Table of densities of states near the Fermi level for crystals that contain titanium

Here the calculated densities of states near the Fermi level are shown for 12 crystals that contain titanium. The values come from PBEsol calculations carried out in VASP. Before these calculations, the structures had been relaxed with a different method, r2SCAN. No calculation is involved in the mean atomic mass, which is obtained from the formula.

| crystal | DOS within 0.2 eV of the Fermi level (states/eV per atom) | mean atomic mass (u) |
|---|---|---|
| Ti4Al2CN (P-3m1) | 0.46 | 34 |
| ZrTi2MoC4 (C2/m) | 0.35 | 41 |
| Ti2Nb3N5 (R-3m) | 0.45 | 44 |
| Ti4Mo2CN (P-3m1) | 0.91 | 51 |
| Ti4Ru2CN (P-3m1) | 0.53 | 52 |
| Ti3IrSi4 (Pm) | 0.56 | 56 |
| Ti2SiGe3 (C2) | 0.37 | 57 |
| Ti6GaSb (P-6m2) | 1.02 | 60 |
| TiTaNbN3 (Imm2) | 0.40 | 61 |
| TiTaN2 (Imm2) | 0.64 | 64 |
| TiMo7 (C2/m) | 0.51 | 90 |
| BaTiTe3 (P6_3/mmc) | 0.45 | 114 |

The highest density of states near the Fermi level in the table belongs to Ti6GaSb (1.02 states/eV per atom), and the lowest to ZrTi2MoC4 (0.35 states/eV per atom). The values in the table do not show any clear tendency linking the mean atomic mass with the density of states near the Fermi level. The calculations describe the crystals as given, but they do not establish that all of them can be made. Some have so far existed only on paper.